## Table of lattice parameter a, maximum zone-centre phonon frequency without LO shift and minimum optical phonon frequency for crystals with the half-Heusler structure

These are calculated values, not measured ones: lattice parameter a, maximum zone-centre phonon frequency without LO shift and minimum optical phonon frequency for 16 crystals with the half-Heusler structure, computed with SevenNet-0 using SevenNet 0.13.0.

| crystal | a (Å) | max. phonon at Γ, no LO shift (cm⁻¹) | min. optical phonon at Γ (cm⁻¹) |
|---|---|---|---|
| ScPtSb | 6.3824 | 164 | 138.04 |
| ZrCoP | 5.7292 | 248 | 201.65 |
| ScHF | 5.1612 | 542 | 49.37 |
| NiMoSi | 5.5717 | 285 | 188.36 |
| VNiSi | 5.4631 | 325 | 223.07 |
| AlCuRh | 5.6930 | 296 | 188.52 |
| ZrCoAs | 5.8705 | 203 | 150.06 |
| YHF | 5.5086 | 494 | 229.34 |
| AlCuAg | 5.9399 | 226 | 157.24 |
| MnNiAs | 5.5786 | 230 | 156.73 |
| ScNiBi | 6.2521 | 183 | 139.18 |
| MnPtSb | 6.2341 | 168 | 147.47 |
| AlInAu | 6.3914 | 159 | 118.18 |
| LuHgSn | 6.8456 | 121 | 95.27 |
| CeTeO | 6.7063 | 194 | -200.63 |
| LuCdSn | 6.8608 | 144 | 93.93 |

The lattice parameter a and the maximum zone-centre phonon frequency without LO shift tend to move in opposite directions in this table. The trend breaks for CeTeO and ScPtSb. Although CeTeO has the larger lattice parameter a of the two (6.7063 Å and 6.3824 Å), its maximum zone-centre phonon frequency without LO shift is higher, at 194 cm⁻¹ against 164 cm⁻¹. The table lists imaginary phonon frequencies as negative numbers. If one appears, the structure in this form is not stable.